Calculations with r2SCAN, carried out in VASP 6.6.1, gave the band gap, density, volume per atom and formation energy of 17 crystals of space group R-3m that contain selenium shown in the table.

| crystal | band gap (eV) | density (g/cm³) | volume per atom (Å³) | formation energy (eV/atom) |
|---|---|---|---|---|
| CsScSe2 | 1.688 | 4.743 | 29.4 | -1.8411 |
| NaSbSe2 | 0.935 | 4.877 | 25.8 | -0.7313 |
| Sn2SeS3 | 1.075 | 4.654 | 24.5 | -0.4737 |
| NaBiSe2 | 1.474 | 6.033 | 26.8 | -0.8559 |
| SnPb4Se3S2 | 0.426 | 7.430 | 27.9 | -0.6207 |
| Hg2TeSe | 0.000 | 9.681 | 26.1 | -0.0602 |
| In2Se3 | 0.000 | 6.218 | 24.9 | -0.0463 |
| Rb2CdSe2O6 | 4.406 | 4.708 | 17.2 | -1.4387 |
| Cd2SeS | 0.224 | 6.419 | 21.7 | -0.6716 |
| GeSb2Se4 | 0.000 | 6.170 | 24.3 | 0.0155 |
| AuIrSe2 | 0.835 | 10.188 | 22.3 | -0.2816 |
| Zn2TeSe | 0.000 | 6.636 | 21.1 | -0.3533 |
| KTe2Se6 | 0.000 | 4.083 | 34.7 | -0.0477 |
| CsLaSe2 | 2.545 | 4.891 | 36.5 | -2.1005 |
| Rh3Si2Se2 | 0.000 | 7.676 | 16.2 | -0.2071 |
| Sn5Te3Se2 | 0.000 | 6.239 | 30.2 | -0.3146 |
| NaAsSe2 | 1.002 | 4.623 | 23.0 | -0.5826 |

Replacing one element by the next one down its group did not shift the band gap in a consistent direction: NaAsSe2 1.002 eV, NaSbSe2 0.935 eV, NaBiSe2 1.474 eV. A tendency was seen for the formation energy to be lower in crystals with a larger band gap.

An exception was Sn2SeS3, whose band gap of 1.075 eV exceeded the 0.224 eV of Cd2SeS, while its formation energy of -0.4737 eV/atom was higher than the -0.6716 eV/atom of Cd2SeS. AuIrSe2 and Zn2TeSe also ran counter to the tendency, in that AuIrSe2 had a larger band gap than Zn2TeSe (0.835 eV and 0.000 eV, respectively) but a formation energy that was higher (-0.2816 eV/atom compared with -0.3533 eV/atom). The mean band gap was 0.000 eV among the 4 crystals that contain tellurium and 1.124 eV among those that did not.